A comparison of maximum shift of a host atom and defect formation energy among phosphorus vacancies in crystals that contain phosphorus

Here we give the maximum shift of a host atom and defect formation energy for 19 phosphorus vacancies in crystals that contain phosphorus. These are calculated values, obtained with PET-MAD-S 1.6 in UPET 0.3.1.

| crystal | crystal structure | defect | max. shift of a host atom (Å) | defect formation energy (eV) |
|---|---|---|---|---|
| ZrTi3P2Te4 | – | P vacancy (next to 4 Ti and 2 Zr), sheet, cell of 19 atoms | 0.133 | 4.2 |
| Ti2P | P-62m | P vacancy (site 2 of 2), cell of 26 atoms | 0.226 | 3.9 |
| Al4Bi2SbP | P3m1 | P vacancy, cell of 31 atoms | 0.906 | 3.7 |
| AlGa5As3P3 | Pm | P vacancy (site 1 of 3), cell of 23 atoms | 0.584 | 3.6 |
| GaP | R-3m | P vacancy, cell of 27 atoms | 0.484 | 3.1 |
| Rh2P | antifluorite | P vacancy, cell of 23 atoms | 0.011 | 2.7 |
| In4SbAs2P | R3m | P vacancy, cell of 31 atoms | 0.633 | 2.7 |
| Zn3P2 | P4_2/nmc | P vacancy (site 3 of 3), cell of 39 atoms | 0.366 | 2.6 |
| Ga3Sb2P | P3m1 | P vacancy, cell of 23 atoms | 2.299 | 2.6 |
| Ga2InSb2P | P3m1 | P vacancy, cell of 23 atoms | 1.037 | 2.6 |
| Cu4SnP10 | R3m | P vacancy (site 4 of 4), cell of 29 atoms | 0.448 | 2.0 |
| GeP | – | P vacancy (site 3 of 3), sheet, cell of 35 atoms | 0.349 | 1.9 |
| NbPS | Immm | P vacancy, cell of 29 atoms | 0.317 | 1.5 |
| WP | I4_1md | P vacancy, cell of 35 atoms | 0.065 | 1.5 |
| SnP | rock salt | P vacancy, cell of 31 atoms | 0.042 | 1.1 |
| Ga2PN | R3m | P vacancy, cell of 27 atoms | 0.405 | 1.1 |
| MgCuPI | Pmm2 | P vacancy, cell of 31 atoms | 1.391 | 0.5 |
| Hf3Si3P8 | Imm2 | P vacancy (site 3 of 4), cell of 27 atoms | 0.571 | 0.5 |
| In3AsP2 | P-3m1 | P vacancy, cell of 23 atoms | 0.171 | 0.2 |

The P vacancy in Ga3Sb2P has the largest maximum shift of a host atom in the set, at 2.299 Å, while the smallest maximum shift of a host atom belongs to the P vacancy in Rh2P, at 0.011 Å. No clear relation between maximum shift of a host atom and defect formation energy shows up in this table.